Minimum direct gaps of crystals that contain zinc

The following table gives the minimum direct gaps of 10 crystals that contain zinc, as calculated with PBE+D3 in CP2K. The crystal structures had been relaxed beforehand with PBE. The mean atomic mass required no calculation of the crystal and was obtained from the formula alone.

| crystal | minimum direct gap (eV) | mean atomic mass (u) |
|---|---|---|
| MgZnAl4O8 (F-43m) | 4.292 | 23.3 |
| ZnSiN2 (P2_1/c) | 3.187 | 30.4 |
| ZnAgP2HO7 (P-1) | 2.704 | 29.0 |
| ZnS (P6_3mc) | 1.984 | 48.7 |
| ZnGeO3 (R3c) | 1.274 | 37.2 |
| K4ZnP2 (R-3m) | 0.987 | 40.5 |
| Zn4CdSe5 (I-4m2) | 0.938 | 76.9 |
| ZnIn2Se4 (I-42m) | 0.822 | 87.3 |
| ZnSiN2 (P3m1) | 0.628 | 30.4 |
| ZnHgSnTe3 (P3m1) | 0.425 | 127.9 |

Among these crystals, ZnHgSnTe3 had the smallest minimum direct gap (0.425 eV) and MgZnAl4O8 the largest (4.292 eV). The mean atomic mass and the minimum direct gap tended to move in opposite directions: where the mean atomic mass was higher, the minimum direct gap was usually smaller. This did not hold for ZnS and ZnSiN2 (P3m1). The mean atomic mass of ZnS, 48.7 u, exceeded that of ZnSiN2 (P3m1), 30.4 u, but the minimum direct gap of ZnS was larger, at 1.984 eV against 0.628 eV.